### Computed density of states near the Fermi level, work function, maximum atomic spin moment and surface energy across films that contain nickel

The table lists density of states near the Fermi level, work function, maximum atomic spin moment and surface energy for 18 films that contain nickel. All values were calculated with PBE in Quantum ESPRESSO 7.5.

| crystal | crystal structure | film | DOS within 0.2 eV of the Fermi level (states/eV per atom) | work function (eV) | max. spin moment of an atom (μB) | surface energy (J/m²) |
|---|---|---|---|---|---|---|
| MnNi(110) | CsCl type | 4.1 Å | 0.62 | 4.390 | 3.6 | 1.727 |
| CdNiSe2(11-20) | R3m | 6.1 Å | 0.77 | 4.986 | 0.8 | 0.274 |
| Fe2CoNi(110) | P4/mmm | 6.2 Å | 0.89 | 4.768 | 3.0 | 1.962 |
| Fe2NiPt(110) | Pmmm | 6.4 Å | 0.89 | 4.938 | 3.0 | 1.870 |
| FeNi2(110) | I4/mmm | 8.9 Å | 0.95 | 4.644 | 3.0 | 2.284 |
| Fe2NiPt3(001) | P2/m | 13.2 Å | 1.02 | 5.127 | 3.2 | 1.812 |
| FeNi(100) | C2/m | 8.2 Å | 1.07 | 4.911 | 2.9 | 2.045 |
| Fe3Ni2(100) | C2/m | 5.8 Å | 1.11 | 4.586 | 2.7 | 2.116 |
| FeNi3(100) | Pmmn | 6.1 Å | 1.18 | 4.971 | 3.0 | 2.001 |
| FeCo2Ni2(110) | I4/mmm | 7.0 Å | 1.23 | 4.615 | 2.9 | 2.347 |
| CoNiPd(100) | I4mm | 3.9 Å | 1.35 | 4.488 | 2.0 | 1.973 |
| FeNi4(100) | C2/m | 7.2 Å | 1.43 | 4.764 | 2.9 | 2.283 |
| CoNi2Cu(110) | P4mm | 5.3 Å | 1.48 | 4.786 | 1.9 | 2.156 |
| Ni3Pt(001) | C2/c | 3.7 Å | 1.68 | 5.189 | 0.9 | 2.049 |
| Ni2Pd(10-10) | CdI2 type | 6.9 Å | 1.70 | 4.840 | 0.9 | 1.780 |
| Ni3Pd2(100) | C2/m | 7.4 Å | 1.72 | 4.881 | 0.9 | 1.860 |
| NiPd(100) | Pmmn | 8.1 Å | 1.77 | 4.634 | 1.0 | 1.774 |
| NiPt(11-20) | WC type | 5.4 Å | 1.82 | 5.046 | 0.9 | 1.926 |

Surface energy and work function do not follow each other in any clear way in this set. Surface energy spans from 0.274 J/m² for CdNiSe2(11-20) to 2.347 J/m² for FeCo2Ni2(110). So FeCo2Ni2(110) has the highest surface energy and CdNiSe2(11-20) the lowest surface energy.